## The formation energy and mean nearest-neighbour distance of crystals of space group I4mm

Here are 13 crystals of space group I4mm, each with its formation energy and mean nearest-neighbour distance. None of these numbers is measured. They come from PBEsol calculations that I ran in GPAW.

```
crystal,formation energy (eV/atom),mean nearest-neighbour distance (Å)
ZrMoO5,-2.4471,1.8533
TaNbO5,-2.6415,1.8988
ZrTiPb2O6,-2.4457,2.0452
SrCuSnO4,-1.5392,2.0706
BaSrRhO4,-1.9789,2.1560
TaNbS5,-0.5095,2.3116
TaSbS5,-0.1623,2.3520
TaNbSe5,-0.2217,2.4264
BaAuSi2Ge,-0.4530,2.7110
CoCuAu4Sn2,0.0573,2.7337
CsPtGe3,-0.2076,2.7485
InCuSn,0.0764,2.8203
Cs2SnI5Cl,-1.2164,3.0340
```

The mean nearest-neighbour distance and the formation energy largely move in step: the larger the one, the higher the other, as a rule. The tendency does not hold for Cs2SnI5Cl compared with TaSbS5. Although the mean nearest-neighbour distance of Cs2SnI5Cl is larger (3.0340 Å against 2.3520 Å), its formation energy, -1.2164 eV/atom, is lower than the -0.1623 eV/atom of TaSbS5.

Of all the crystals in the table, InCuSn has the highest formation energy, 0.0764 eV/atom. The lowest formation energy, -2.6415 eV/atom, belongs to TaNbO5. Splitting the table in two, I get a mean formation energy of -2.2105 eV/atom for the 5 crystals that contain oxygen and of -0.3296 eV/atom for the rest.

Whether each of these crystals can be made is not something these calculations reveal, and some of them are known only on paper.